# Computed elastic constant C12 and elastic constant C33 of selected crystals that contain zinc

For 10 crystals that contain zinc, the table reports the elastic constant C12 and elastic constant C33, computed at the SevenNet-0+D3(BJ) level in SevenNet. The mean atomic mass is determined by the formula and is therefore independent of the method used.

```
crystal     structure  C12 (GPa)  mean atomic mass (u)  C33 (GPa)
MgZn2CdO4        P3m1         97                  41.4     191.12
ZnBeCdTe3        P3m1         38                  94.9      81.21
Mg2Zn5Te6S        R3m         37                  83.8      76.07
ZnCdHgTe3        P3m1         35                 126.9      65.28
CaZnCdTe3        P3m1         30                 100.1      56.98
Zn2Cd2SeS3        R3m         48                  66.3     111.27
Zn4TeSe3         P3m1         53                  78.3     100.37
MgZnF4        P-42_1m         90                  27.6     171.98
ZnCl2        P4_2/nmc          1                  45.4      16.85
Zn4TeSeS2        P3m1         57                  66.5     110.57
```

Of the crystals listed, MgZn2CdO4 has the highest elastic constant C12 (97 GPa) and ZnCl2 the lowest (1 GPa). As a tendency, the elastic constant C12 is higher for crystals whose elastic constant C33 is higher. One case that departs from this is Zn2Cd2SeS3, whose elastic constant C33 of 111.27 GPa exceeds the 100.37 GPa of Zn4TeSe3, while its elastic constant C12 of 48 GPa is lower than the 53 GPa of Zn4TeSe3. For the 3 crystals that contain magnesium, the elastic constant C12 averages 75 GPa. The other crystals average 37 GPa.